Debye temperature, bulk modulus and lattice parameter a in a set of crystals of space group P6_322

The following table holds calculated values. It gives the Debye temperature, bulk modulus and lattice parameter a for 9 crystals of space group P6_322. The calculations used PBEsol in VASP. The mean atomic mass is fixed by the composition. It was not calculated.

| crystal | elastic Debye temperature (K) | bulk modulus (GPa) | mean atomic mass (u) | a (Å) |
|---|---|---|---|---|
| Al5Mo | 646.3 | 127.1 | 38.48 | 4.88 |
| LiTaO3 | 596.3 | 191.9 | 47.18 | 4.98 |
| Al5W | 559.3 | 133.3 | 53.12 | 4.88 |
| Ti3N | 550.6 | 168.5 | 39.40 | 5.09 |
| Hf3CN2 | 516.8 | 271.4 | 95.92 | 5.45 |
| TaAl5 | 462.5 | 115.2 | 52.64 | 4.98 |
| Cu5W | 310.2 | 192.2 | 83.60 | 4.45 |
| MgNi2Te3 | 223.9 | 82.7 | 87.42 | 7.11 |
| Pt3N | 174.7 | 262.4 | 149.81 | 5.18 |

As a rule, a higher mean atomic mass goes with a lower Debye temperature in this table. Compare Hf3CN2 with Cu5W. The mean atomic mass is higher for Hf3CN2 (95.92 u against 83.60 u). The Debye temperature is higher for Hf3CN2 (516.8 K against 310.2 K). This runs against the tendency. Among these crystals, the Debye temperature is highest for Al5Mo (646.3 K). It is lowest for Pt3N (174.7 K). 3 crystals in the table contain aluminium. Their mean Debye temperature is 556.0 K. The mean for the other crystals is 395.4 K.